Calculated defect formation energy and maximum shift of a host atom of palladium interstitials

The table below lists the defect formation energy and maximum shift of a host atom of 7 palladium interstitials, as calculated with r2SCAN in VASP.

```
crystal,crystal structure,defect,defect formation energy (eV),max. shift of a host atom (Å)
ZrPdSn,half-Heusler,"Pd interstitial, cell of 25 atoms",0.277,0.07
TiPd5Si,P4/mmm,"Pd interstitial, cell of 29 atoms",1.419,0.17
PdTe,NiAs type,"Pd interstitial, cell of 33 atoms",1.407,0.19
Pd,fcc,"Pd interstitial, cell of 28 atoms",6.024,0.37
LaPd3,Cu3Au type,"Pd interstitial, cell of 33 atoms",-0.047,0.52
Y2Pd2Pb,P4/mbm,"Pd interstitial, cell of 31 atoms",0.608,0.56
Sr2PdO3,Immm,"Pd interstitial, cell of 31 atoms",3.602,0.56
```

The maximum shift of a host atom and the defect formation energy show no evident connection across these crystals. The extremes of the defect formation energy in this set are the Pd interstitial in Pd, at 6.024 eV, and the Pd interstitial in LaPd3, at -0.047 eV, the former being the highest and the latter the lowest. The defects are neutral, and their energies refer to atoms exchanged with the pure elements.